**Computed mean nearest-neighbour distance, density of states near the Fermi level and work function of selected films that contain palladium**

For 12 films that contain palladium, the mean nearest-neighbour distance, density of states near the Fermi level and work function were calculated with PBEsol using Quantum ESPRESSO 7.5, and the results are given below.

```
crystal       crystal structure                     film  mean nearest-neighbour distance (Å)  DOS within 0.2 eV of the Fermi level (states/eV per atom)  work function (eV)
AuPd(11-20)                   –   8 Å, Pd at the surface                                2.743                                                       1.03                 5.2
Pd4S(100)               P-42_1c                    5.1 Å                                2.272                                                       1.04                 5.1
InPd(110)             CsCl type                   11.5 Å                                2.753                                                       0.43                 4.6
TiPdSi2(010)             Pmn2_1                   11.4 Å                                2.490                                                       0.58                 4.7
Ni3PdPt(100)                  –   7 Å, Pt at the surface                                2.487                                                       1.74                 5.4
NiPdSi2(010)             Pmc2_1                   11.7 Å                                2.325                                                       0.47                 4.4
CoNiPd2(110)               Pmmm                    4.3 Å                                2.467                                                       1.51                 5.2
PdRu2(0001)                   –  13 Å, Pd at the surface                                2.621                                                       1.04                 5.1
PdSe(10-10)           NiAs type                    9.9 Å                                2.577                                                       0.56                 5.2
PdPt(110)                P4/mmm                    5.8 Å                                2.699                                                       1.90                 5.5
HfAlPd(110)        half-Heusler                    4.3 Å                                2.543                                                       1.22                 4.0
LiPd(110)             CsCl type                    8.3 Å                                2.529                                                       0.38                 3.9
```

- Crystals with a higher density of states near the Fermi level mostly have a larger work function as well.
- An exception is HfAlPd(110), whose density of states near the Fermi level of 1.22 states/eV per atom is higher than that of PdSe(10-10) (0.56 states/eV per atom), while its work function, 4.0 eV, is smaller than that of PdSe(10-10), 5.2 eV.
- The largest work function belongs to PdPt(110), at 5.5 eV, while LiPd(110) has the smallest, at 3.9 eV.